Table of effective hole mass and elastic constant C12 for crystals that contain phosphorus

The 7 crystals that contain phosphorus in the table are listed with their effective hole mass and elastic constant C12. These were obtained from calculations with r2SCAN+D3(BJ) in VASP 6.6.1. The mean atomic mass requires no calculation beyond the formula.

| crystal | hole mass (mₑ) | C12 (GPa) | mean atomic mass (u) |
|---|---|---|---|
| Mg3P2 (P-3m1) | 0.355 | 60.48 | 27 |
| AlSiPS (P3m1) | 0.552 | 32.85 | 30 |
| AlGePS (P3m1) | 0.451 | 32.17 | 41 |
| AlSnPS (P3m1) | 0.420 | 29.60 | 52 |
| Al3GaSb2P2 (P-4m2) | 0.245 | 29.53 | 57 |
| PI3 (P6_3) | 1.833 | 4.17 | 103 |
| PBr3 (P6_3) | 6.078 | 3.68 | 68 |

The mean atomic mass tends to fall as the elastic constant C12 rises. An exception: PI3, with a higher elastic constant C12 than PBr3 (4.17 GPa against 3.68 GPa), has a mean atomic mass of 103 u, which is higher than the 68 u of PBr3. The elastic constant C12 decreases at every step along AlSiPS 32.85 GPa, AlGePS 32.17 GPa, AlSnPS 29.60 GPa, where only one element changes down a group.